The table below lists the formation energy and shear modulus of 9 crystals of space group P3m1, which we calculate with SevenNet-l3i5 in SevenNet 0.13.0.

```
crystal     formation energy (eV/atom)  shear modulus (GPa)
TaNbVC3                          -0.52                  157
VMoN2                            -0.76                  124
Co2RhRu                           0.10                   80
NbGeC2                            0.27                   67
Mg4TiSiO8                        -2.77                   49
AlGa3In2P6                       -0.37                   36
Al2SbAs                          -0.30                   23
Al5NiPt4                         -0.74                   19
GaIn2Te2Se                       -0.32                   19
```

A mean shear modulus of 26 GPa holds for the 3 crystals that contain aluminium, against 83 GPa for the remaining ones. The formation energy does not follow the shear modulus in any clear way here.